### Computed formation energy, lattice parameter b and mean nearest-neighbour distance of selected crystals of space group Aem2 that contain selenium

Listed here are 14 crystals of space group Aem2 that contain selenium with their formation energy, lattice parameter b and mean nearest-neighbour distance. The values were calculated with PBEsol, using VASP.

| crystal | formation energy (eV/atom) | b (Å) | mean nearest-neighbour distance (Å) |
|---|---|---|---|
| MgAg2GeSe4 | -0.35 | 8.373 | 2.468 |
| ZrZnCu2Se4 | -0.53 | 8.019 | 2.396 |
| ZnCd2HgSe2S2 | -0.51 | 8.213 | 2.470 |
| CdAg2SnSe2S2 | -0.24 | 8.405 | 2.484 |
| CuAg2AsSe4 | -0.01 | 8.817 | 2.411 |
| Ga2CdSe4 | -0.57 | 7.948 | 2.433 |
| Ag2HgGeTe3Se | -0.08 | 8.861 | 2.598 |
| Hg4Te2SeS | -0.15 | 8.850 | 2.650 |
| CdAg2SiSe4 | -0.32 | 8.397 | 2.409 |
| CuAgHgSnSe4 | -0.18 | 8.268 | 2.487 |
| GaInHgSe4 | -0.44 | 7.989 | 2.494 |
| CdAg2SnTe2Se2 | -0.16 | 8.979 | 2.632 |
| Ga2CuAgSe4 | -0.39 | 8.003 | 2.404 |
| AlInAg2Se4 | -0.44 | 8.457 | 2.462 |

A higher formation energy generally goes with a larger lattice parameter b in this table, with some exceptions. The tendency does not hold for CuAgHgSnSe4 and AlInAg2Se4. With a formation energy of -0.18 eV/atom, CuAgHgSnSe4 exceeds AlInAg2Se4 (-0.44 eV/atom), while its lattice parameter b of 8.268 Å is smaller than the 8.457 Å of AlInAg2Se4. A further exception is found in CuAg2AsSe4 and CdAg2SnTe2Se2. Although the formation energy of CuAg2AsSe4 is higher, at -0.01 eV/atom compared with -0.16 eV/atom, its lattice parameter b (8.817 Å) is smaller than that of CdAg2SnTe2Se2 (8.979 Å). A mean lattice parameter b of 8.897 Å is found for the 3 crystals that contain tellurium, and one of 8.263 Å for the remainder. The lattice parameter b ranges from 7.948 Å for Ga2CdSe4 to 8.979 Å for CdAg2SnTe2Se2.